### Table of band gaps for crystals that contain nitrogen

Calculations with RPBE, carried out in GPAW, yielded the band gaps of the 12 crystals that contain nitrogen shown in the table. Prior to these calculations, the structures were relaxed with PBEsol. No calculation is involved in the mean atomic mass, which is given by the formula of each crystal.

| crystal | structure | mean atomic mass (u) | band gap (eV) |
|---|---|---|---|
| Pt2IN | P-4m2 | 133 | 0.00 |
| Ga3AsPN | P3m1 | 55 | 0.00 |
| WMo7N8 | P3m1 | 60 | 0.00 |
| HfMo2N3 | P6_3/mmc | 69 | 0.00 |
| ScN | P6_3/mmc | 29 | 0.44 |
| Li6AsN | P-6m2 | 16 | 0.55 |
| Sc2GaN3 | P-3m1 | 34 | 0.83 |
| YSc3AlInN6 | Cm | 37 | 0.95 |
| Ga3InN4 | P-4m2 | 48 | 1.01 |
| ScAlB2N4 | P3m1 | 19 | 1.98 |
| Zr3Si3N8 | R3 | 34 | 2.54 |
| Si3N4 | P6_3/m | 20 | 4.39 |

A general tendency is observed for the mean atomic mass to fall as the band gap rises. The tendency is not followed by Zr3Si3N8 and Li6AsN. Although the band gap of Zr3Si3N8 is larger (2.54 eV against 0.55 eV), its mean atomic mass is higher than that of Li6AsN (34 u against 16 u).

The band gaps given by RPBE tend to be smaller than measured ones. These results do not indicate whether every crystal listed can be made, and some of the crystals exist only on paper.